**The band gap, effective hole mass and effective electron mass of crystals of 5 elements**

The following table gives band gap, effective hole mass and effective electron mass for 8 crystals of 5 elements. These are calculated values, obtained with SIESTA 5.4.2 at the PBE level. The crystal structures were relaxed beforehand, with PBEsol. The mean atomic mass comes straight from the formula. It is not an output of the calculations. Keep in mind that not every crystal here has been made. Some exist only on paper, and the calculations cannot tell which.

| crystal | structure | band gap (eV) | hole mass (mₑ) | mean atomic mass (u) | electron mass (mₑ) |
|---|---|---|---|---|---|
| Al2GaInSbAs3 | P1 | 0.75 | 0.1 | 73.13 | 0.1 |
| Al3In3Sb2As3P | P31m | 0.58 | 0.2 | 77.06 | 0.1 |
| Al3In3SbAs3P2 | P31m | 0.90 | 0.2 | 69.49 | 0.1 |
| RbKY2Cd2As4 | Cm | 0.78 | 0.4 | 82.69 | 0.3 |
| Y2ScAlGa4N8 | P3m1 | 1.95 | 1.1 | 40.04 | 0.2 |
| HfSiGeSnO8 | Imm2 | 1.83 | 1.6 | 43.83 | 0.3 |
| HfTiSiGeO8 | Imm2 | 1.36 | 1.7 | 37.92 | 0.6 |
| Hf4Si2GeSnO16 | P-4m2 | 3.73 | 2.8 | 50.73 | 0.7 |

Compare two groups. Group one: the 3 crystals that contain germanium, with a mean effective electron mass of 0.5 mₑ. Group two: the rest, with 0.2 mₑ. There is a trend here. As the effective hole mass goes up, the effective electron mass tends to go up too. Expect some exceptions. Here is a case that breaks the rule. Y2ScAlGa4N8 has an effective hole mass of 1.1 mₑ, RbKY2Cd2As4 one of 0.4 mₑ. So the effective hole mass is larger for Y2ScAlGa4N8. Its effective electron mass is 0.2 mₑ, though, and that is smaller than 0.3 mₑ for RbKY2Cd2As4.